A comparison of densities of states near the Fermi level across crystals of three elements

Here we consider 17 crystals of three elements and report their densities of states near the Fermi level, which were calculated at the RPBE level with Quantum ESPRESSO. Structural relaxation had been carried out beforehand with PBEsol, and these structures were used without change. The column for mean atomic mass is derived from the chemical formula rather than from the calculations.

```
crystal	DOS within 0.2 eV of the Fermi level (states/eV per atom)	mean atomic mass (u)
Ti3NbGe4 (Pmmm)	0.58	65.9
VMoC2 (R-3m)	0.56	42.7
GaNi6Si2 (P-62m)	0.56	53.1
Ni2PdPt (Pmmm)	1.46	104.7
NiCuRu (P3m1)	1.14	74.4
RuPbS4 (Cmmm)	0.99	72.8
Zr2HfC (P6_3/mmc)	0.52	93.2
TaMoC2 (R-3m)	0.44	75.2
Ga3Bi2As (P3m1)	0.11	117.0
NiCuSn (P3m1)	0.56	80.3
LaCd2Ge2 (P-3m1)	0.47	101.8
HfNbN2 (P-6m2)	0.34	74.9
SrAl2Ge2 (P-3m1)	0.11	57.4
AlFeMo (I4mm)	0.72	59.6
NaHgAs (P4/nmm)	0.14	99.5
NaPbAs (P4/nmm)	0.33	101.7
Ni2SiGe (Pmc2_1)	0.28	54.5
```

Although the mean atomic mass of NiCuRu (74.4 u) is close to that of TaMoC2 (75.2 u), the density of states near the Fermi level is quite different: 1.14 states/eV per atom for NiCuRu against 0.44 states/eV per atom for TaMoC2. Within this table, the mean atomic mass and the density of states near the Fermi level show no clear relation to each other.